**Calculated volume per atom, minimum direct gap and elastic constant C11 for crystals that contain oxygen**

Calculated volume per atom, minimum direct gap and elastic constant C11 of 6 crystals that contain oxygen are collected in the table. All values were obtained with HSE06 in VASP 6.6.1.

```
crystal           structure  volume per atom (Å³)  minimum direct gap (eV)  C11 (GPa)
Ba2TiSnO6              P4mm                13.463                      4.8      316.4
LiTaO3     cubic perovskite                12.083                      4.6      501.4
NaTaO3     cubic perovskite                12.243                      4.5      494.5
KTaO3      cubic perovskite                12.685                      4.2      469.9
SrSnO3     cubic perovskite                13.374                      4.0      318.4
Y2CuAgO4              P-6m2                15.908                      3.9      186.5
```

Ordering by volume per atom reproduces the order by elastic constant C11 exactly reversed. LiTaO3 has the highest elastic constant C11 in the table, and Y2CuAgO4 has the lowest elastic constant C11.